**How crystals of space group P4/mmm that contain bromine differ in mean nearest-neighbour distance and minimum direct gap**

Here are 7 crystals of space group P4/mmm that contain bromine, with their mean nearest-neighbour distance and minimum direct gap as calculated with LDA using VASP. Mean atomic mass comes straight from the formula rather than from the calculations.

```
crystal     mean nearest-neighbour distance (Å)  mean atomic mass (u)  minimum direct gap (eV)
TiBr2O                                     2.17                  55.9                    0.554
CsPbI2Br                                   3.23                 134.8                    0.969
CsPbIBr2                                   3.17                 125.4                    0.999
Tl2IBr                                     3.30                 153.9                    1.093
RbNaPb2Br6                                 3.12                 100.2                    1.130
CsPbBr2Cl                                  3.06                 107.1                    1.188
CsPbBr2F                                   2.86                 103.8                    1.447
```

- Looking at mean nearest-neighbour distance alone, Tl2IBr leads with 3.30 Å, and TiBr2O trails with 2.17 Å.
- As a rule, mean atomic mass and mean nearest-neighbour distance rise together in this table.
- CsPbBr2Cl and RbNaPb2Br6 go against this tendency. CsPbBr2Cl has the higher mean atomic mass (107.1 u against 100.2 u), yet its mean nearest-neighbour distance is smaller than that of RbNaPb2Br6: 3.06 Å compared with 3.12 Å.